# Computed elastic constant C44, elastic constant C11, volume per atom and minimum direct gap for crystals that contain zinc

What follows are the calculated elastic constant C44, elastic constant C11, volume per atom and minimum direct gap of 9 crystals that contain zinc. The method was LDA, and the program was CP2K 2026.2.

```
crystal,structure,C44 (GPa),C11 (GPa),volume per atom (Å³),minimum direct gap (eV)
ZnI2,P4_2/nmc,9,52.7,34.1,2.219
MgZnTe2,R3m,14,72.5,30.1,1.312
ZnCd2Te3,P3m1,15,73.8,31.4,0.706
ZnCdTeSe,P3m1,16,84.3,27.4,0.627
ZnSe,zinc blende,43,97.4,21.8,1.213
ZnCd2S3,P3m1,19,100.4,22.4,1.020
ZnSe2,Pa-3,42,105.7,19.9,0.686
Zn2CdSeS2,I-4m2,38,116.9,21.5,1.171
Zn2SeS,P-4m2,47,133.3,20.2,1.524
```

The elastic constant C44 and the volume per atom mostly pull in opposite directions. A higher elastic constant C44 usually comes with a smaller volume per atom. ZnCd2Te3 and MgZnTe2 break the pattern. The elastic constant C44 of ZnCd2Te3, 15 GPa, is higher than the 14 GPa of MgZnTe2. Even so, its volume per atom is larger: 31.4 Å³ against 30.1 Å³. Zn2SeS has the highest elastic constant C44 in the table. The lowest belongs to ZnI2.